### Crystals of space group Fm-3m: minimum direct gap, volume per atom and effective electron mass

We calculated the minimum direct gap, volume per atom and effective electron mass of 12 crystals of space group Fm-3m with WC, using SIESTA 5.4.2. The results are collected in the table.

```
crystal     minimum direct gap (eV)  volume per atom (Å³)  electron mass (mₑ)
Ca2TiPbO6                      1.93                 13.10               0.368
Sr2TiPbO6                      1.70                 13.48               0.366
BaSrHf2O6                      3.56                 14.08               0.451
Ba2TiPbO6                      1.31                 14.15               0.358
BaSrZr2O6                      3.13                 14.43               0.475
Sr2ZrPbO6                      2.34                 14.74               0.363
RbKCa2F6                       6.51                 17.12               0.523
Rb2KScF6                       6.64                 18.27               0.518
Ag2PtCl6                       1.07                 21.98               0.472
Li2PtCl6                       1.33                 22.80               0.500
Rb2SnCl6                       2.01                 27.54               0.439
Cs2AgSbCl6                     2.27                 29.25               0.356
```

No clear trend linked the volume per atom to the effective electron mass in this set of crystals.